Crystals of space group P6_3mc: calculated band gaps

Calculated values of the band gaps are reported for 12 crystals of space group P6_3mc. FLEUR was used throughout, with PBE as the method. All calculations were performed on geometries previously relaxed with PBEsol. Unlike the other columns, the mean atomic mass is determined by the composition alone and was not calculated.

```
crystal   band gap (eV)  mean atomic mass (u)
HgS                0.00                 116.3
TlAuGe             0.00                 158.0
ZnTlGe             0.00                 114.1
TiAlWC             0.00                  67.7
CaGe2              0.00                  61.8
Zn2CdO3            0.18                  48.5
AlGa2As3           0.78                  65.2
BeHgS2             0.84                  68.4
LiCoO2             1.13                  24.5
AlGa2P3            1.43                  43.2
ZnS                2.25                  48.7
AlGa2N3            2.54                  34.7
```

For AlGa2N3 2.54 eV, AlGa2P3 1.43 eV, AlGa2As3 0.78 eV, where one element is replaced by the next heavier member of its group, the band gap becomes smaller at each step. On the whole, crystals with a higher mean atomic mass are found to have a smaller band gap. Contrary to this tendency, BeHgS2 has a higher mean atomic mass than CaGe2 (68.4 u against 61.8 u), while its band gap is larger (0.84 eV against 0.00 eV). When the crystals are grouped, the 3 that contain gallium show a mean band gap of 1.58 eV, while the remainder show 0.49 eV. A similar mean atomic mass does not imply a similar band gap, as shown by Zn2CdO3 (48.5 u, 0.18 eV) and ZnS (48.7 u, 2.25 eV).